Table of density and density of states near the Fermi level for crystals that contain nitrogen

This entry collects density and density of states near the Fermi level for 10 crystals that contain nitrogen. None of the values is measured: I calculated all of them in Quantum ESPRESSO with PBEsol.

```
crystal,structure,density (g/cm³),DOS within 0.2 eV of the Fermi level (states/eV per atom)
Hf3VN4,Pmmm,12.322,0.40
Ta2Nb2VN5,P-6m2,10.859,0.10
Mn3InN,Pm-3m,8.743,0.81
NbN,WC type,8.339,0.12
Zr3Mo2N5,R-3m,8.132,0.49
GaIn3As2N2,P3m1,6.163,0.12
AlMoN2,P3m1,5.673,0.73
Li2NbOsN6,R-3,5.433,0.57
AlGa2AsN4,P-42m,5.095,0.16
YSc4N5,I4/mmm,4.753,0.03
```

In this table the density and the density of states near the Fermi level show no clear relation. The highest density in the table belongs to Hf3VN4 (12.322 g/cm³), the lowest to YSc4N5 (4.753 g/cm³).